### Data on phosphorus-doped crystals: distance to the site's neighbours and maximum gap near the Fermi level

Calculated with PBEsol in the unnamed code, the distance to the site's neighbours and maximum gap near the Fermi level of 11 phosphorus-doped crystals are set out below.

```
crystal,crystal structure,defect,mean distance to neighbours (Å),max. gap near the Fermi level (eV)
AgBC4N4,P-43m,"P-doped, cell of 40 atoms",1.55,3.506
GeO2,P3_121,"P-doped, cell of 27 atoms",1.55,3.186
SiC,wurtzite,"P-doped, −0.75% biaxial strain in the (0001) plane, cell of 36 atoms",1.82,2.016
BeTe,zinc blende,"P-doped, cell of 54 atoms",2.15,1.788
SiGeO4,P2_1,"P-doped, cell of 24 atoms",2.25,1.495
LaGaS2O,Pbcm,"P-doped, cell of 40 atoms",2.25,1.480
BaHfN2,P4/nmm,"P-doped, cell of 32 atoms",2.41,0.901
LiNbO3,R3c,"P-doped, cell of 40 atoms",2.42,1.085
IrSnSe,P2_1/c,"P-doped, cell of 36 atoms",2.47,0.275
Zr2HfSe6,–,"P-doped, sheet, cell of 36 atoms",2.52,0.270
PbTe,rock salt,"P-doped, cell of 32 atoms",3.01,0.649
```

Crystals with a larger maximum gap near the Fermi level tend to have a smaller distance to the site's neighbours. Compare P-doped LiNbO3 with P-doped BaHfN2: the maximum gap near the Fermi level is 1.085 eV for P-doped LiNbO3 and 0.901 eV for P-doped BaHfN2, so larger for P-doped LiNbO3, whereas the distance to the site's neighbours of P-doped LiNbO3, 2.42 Å, is larger than that of P-doped BaHfN2, 2.41 Å.